Calculated minimum direct gaps of crystals that contain boron

The table below gives the minimum direct gaps of 15 crystals that contain boron, as calculated with PBE0@PBE in GPAW 26.7.0. The crystal structures had previously been relaxed with rev-vdW-DF2, and these calculations were made on the relaxed structures. Unlike the other columns, the mean atomic mass requires no calculation, being fixed by the formula.

| crystal | mean atomic mass (u) | minimum direct gap (eV) |
|---|---|---|
| BN (wurtzite) | 12 | 10.7 |
| BN (NiAs type) | 12 | 7.3 |
| BN (Fmm2) | 12 | 6.6 |
| AlBN2 (Pmmn) | 16 | 5.7 |
| BN (P6_3/mmc) | 12 | 5.5 |
| AlB2N3 (Amm2) | 15 | 5.2 |
| Al3GaB2N6 (Cm) | 21 | 4.1 |
| B8PN7 (Fmm2) | 13 | 3.9 |
| B8AsN7 (Fmm2) | 16 | 3.6 |
| B6PN5 (R32) | 14 | 3.5 |
| YAl3B2N6 (Cm) | 23 | 3.0 |
| AlB5P2N4 (Cm) | 17 | 2.9 |
| AlB3As2N2 (Pmm2) | 30 | 2.4 |
| InB2N3 (Amm2) | 30 | 2.2 |
| BAs (P-6m2) | 43 | 1.6 |

Of the crystals in the table, BN (wurtzite) has the largest minimum direct gap, at 10.7 eV, and BAs the smallest, at 1.6 eV. Crystals with a higher mean atomic mass tend, on the whole, to have a smaller minimum direct gap. The tendency does not hold for AlBN2 and B8PN7. With a mean atomic mass of 16 u, AlBN2 lies above B8PN7 at 13 u, yet the minimum direct gap of AlBN2 is larger, with 5.7 eV against 3.9 eV. A mean minimum direct gap of 2.5 eV is found for the 3 crystals that contain arsenic, and one of 5.0 eV for all other crystals in the table.